**Results for crystals that contain strontium: Poisson's ratio, maximum zone-centre phonon frequency without LO shift and volume per atom**

For 20 crystals that contain strontium, the Poisson's ratio, maximum zone-centre phonon frequency without LO shift and volume per atom were calculated with MACE 0.3.16 at the MACE-MPA-0 level. The results are given in the table. Unlike the other quantities, the mean atomic mass follows from the composition alone and was not obtained from the calculations.

| crystal | structure | mean atomic mass (u) | Poisson's ratio | max. phonon at Γ, no LO shift (cm⁻¹) | volume per atom (Å³) |
|---|---|---|---|---|---|
| Sr6GeSnO2 | Imm2 | 74.91 | 0.22 | 294.59 | 26.64 |
| SrTi2PbO6 | Fm-3m | 48.65 | 0.27 | 779.13 | 12.42 |
| SrCdAg4O4 | C2 | 69.55 | 0.39 | 480.56 | 19.18 |
| SrSi2Ge2 | P-3m1 | 57.81 | 0.36 | 278.53 | 22.89 |
| SrY4PbO8 | Amm2 | 55.60 | 0.34 | 551.71 | 15.56 |
| SrCaSn2O6 | Fm-3m | 46.11 | 0.26 | 799.03 | 13.67 |
| Ba2SrTi3O9 | P3m1 | 43.32 | 0.29 | 782.48 | 13.10 |
| SrNbO3 | cubic perovskite | 45.70 | 0.31 | 538.36 | 13.57 |
| SrZrAl4Pd4 | P4mm | 71.25 | 0.39 | 360.80 | 18.71 |
| Sr2TiGeO6 | Fm-3m | 39.17 | 0.23 | 764.52 | 11.76 |
| SrZn2SbAs | P3m1 | 83.01 | 0.33 | 165.87 | 25.47 |
| BaSrHf2O6 | Pmm2 | 67.79 | 0.25 | 769.84 | 14.52 |
| SrHf2PbO6 | Fm-3m | 74.78 | 0.27 | 808.19 | 14.30 |
| Sr3Ru2Br2O5 | I4/mmm | 58.73 | 0.33 | 496.48 | 17.68 |
| Sr2InPO6 | P4/mmm | 41.70 | 0.24 | 1044.41 | 12.64 |
| BaSrHf2O6 | Amm2 | 67.79 | 0.26 | 705.05 | 14.49 |
| Sr3Hf2NbO9 | P4/mmm | 57.12 | 0.27 | 758.32 | 14.00 |
| BaSrPb2O6 | Fm-3m | 73.53 | 0.28 | 669.33 | 16.12 |
| SrCaZn5Ni5 | Cmm2 | 62.34 | 0.28 | 241.83 | 16.00 |
| SrCuN | P6_3/mmc | 55.06 | 0.28 | 211.29 | 15.48 |

Among the crystals listed, the maximum zone-centre phonon frequency without LO shift is highest for Sr2InPO6, at 1044.41 cm⁻¹, and lowest for SrZn2SbAs, at 165.87 cm⁻¹. Where the volume per atom is larger, the maximum zone-centre phonon frequency without LO shift is mostly lower. SrCdAg4O4 goes against this: its volume per atom is larger than that of SrCuN (19.18 Å³ against 15.48 Å³), yet its maximum zone-centre phonon frequency without LO shift is higher (480.56 cm⁻¹ against 211.29 cm⁻¹). For BaSrPb2O6 and SrCaZn5Ni5, the volume per atom is nearly identical (16.12 Å³ and 16.00 Å³), but the maximum zone-centre phonon frequency without LO shift differs markedly (669.33 cm⁻¹ and 241.83 cm⁻¹). Averaged over the 15 crystals that contain oxygen, the maximum zone-centre phonon frequency without LO shift is 682.80 cm⁻¹. For the remaining crystals, the average is 251.66 cm⁻¹.